The table lists minimum optical phonon frequency, Young's modulus, volume per atom and bulk modulus for 6 crystals of four elements, calculated with PBEsol in Quantum ESPRESSO.

```
crystal	min. optical phonon at Γ (cm⁻¹)	Young's modulus (GPa)	volume per atom (Å³)	bulk modulus (GPa)
Cd3HgTeSe3 (P3m1)	19.6	37.54	29.859	48.57
Ga4SbAs2P (R3m)	40.1	94.40	23.415	66.13
ScInCu2O4 (R-3m)	42.7	114.48	13.001	144.25
YAlIn2N4 (Pm)	83.8	125.97	14.520	139.05
BaNb2PbO6 (Fm-3m)	27.5	178.32	13.378	191.53
Ba2ScNbO6 (Fm-3m)	95.8	245.72	13.781	160.47
```

The largest volume per atom in the table belongs to Cd3HgTeSe3 (29.859 Å³), the smallest volume per atom to ScInCu2O4 (13.001 Å³). Where the volume per atom is larger, the bulk modulus is mostly lower.

The tendency does not hold in every case. Compare BaNb2PbO6 and ScInCu2O4: the former has the larger volume per atom (13.378 Å³ against 13.001 Å³), but its bulk modulus is higher (191.53 GPa against 144.25 GPa). Averaged over the 3 crystals that contain oxygen, the volume per atom is 13.387 Å³. Over the others it is 22.598 Å³.